**Crystals that contain ruthenium and their maximum zone-centre phonon frequency without LO shift and mean nearest-neighbour distance**

The numbers below are calculated, not measured. They give maximum zone-centre phonon frequency without LO shift and mean nearest-neighbour distance for 8 crystals that contain ruthenium, from optB88-vdW runs in CP2K 2026.2.

```
crystal    structure  max. phonon at Γ, no LO shift (cm⁻¹)  mean nearest-neighbour distance (Å)
SrRuN2        P4/nmm                                694.08                               2.1097
Al6CuRu2        C2/m                                417.72                               2.6148
TiAlIrRu        P4mm                                395.02                               2.6249
Al3Ru2         P-3m1                                352.43                               2.5080
RuSi2       fluorite                                241.20                               2.4738
GaRu       CsCl type                                205.21                               2.6317
NbRu3     Cu3Au type                                195.48                               2.7657
TaRu       CsCl type                                128.20                               2.7436
```

There is a rough inverse trend. A higher maximum zone-centre phonon frequency without LO shift mostly comes with a smaller mean nearest-neighbour distance. The trend breaks for Al6CuRu2 and RuSi2. Their maximum zone-centre phonon frequencies without LO shift are 417.72 cm⁻¹ and 241.20 cm⁻¹, their mean nearest-neighbour distances 2.6148 Å and 2.4738 Å. So Al6CuRu2 has the higher maximum zone-centre phonon frequency without LO shift but a larger mean nearest-neighbour distance. For mean nearest-neighbour distance, NbRu3 is at the top with 2.7657 Å. SrRuN2 is at the bottom with 2.1097 Å.